Product of resistivity and mean free path and maximum zone-centre phonon frequency without LO shift of crystals of two elements: calculated values

The following table covers 9 crystals of two elements. The product of resistivity and mean free path and maximum zone-centre phonon frequency without LO shift given there were calculated in the unnamed code with PBEsol.

| crystal | structure | resistivity × mean free path (×10⁻¹⁶ Ω m²) | max. phonon at Γ, no LO shift (cm⁻¹) |
|---|---|---|---|
| RbS2 | I4/mmm | 18.339 | 592.51 |
| NbSi2 | Fddd | 17.444 | 412.60 |
| Cu2Ag | cubic Laves | 9.389 | 340.73 |
| NbAu2 | I4/mmm | 12.881 | 195.89 |
| WMo | CsCl type | 6.961 | 187.97 |
| YTe | WC type | 12.889 | 183.50 |
| InRh | CsCl type | 11.925 | 178.64 |
| In2Ag | I4/mcm | 9.365 | 172.53 |
| SnSb | rock salt | 8.912 | 86.67 |

- The highest maximum zone-centre phonon frequency without LO shift belongs to RbS2 (592.51 cm⁻¹), and the lowest maximum zone-centre phonon frequency without LO shift to SnSb (86.67 cm⁻¹).
- There is a general tendency for the maximum zone-centre phonon frequency without LO shift to be higher where the product of resistivity and mean free path is larger.
- This does not hold for YTe and Cu2Ag. The product of resistivity and mean free path of YTe is larger, at 12.889 ×10⁻¹⁶ Ω m² against 9.389 ×10⁻¹⁶ Ω m², but its maximum zone-centre phonon frequency without LO shift is lower, at 183.50 cm⁻¹ against 340.73 cm⁻¹.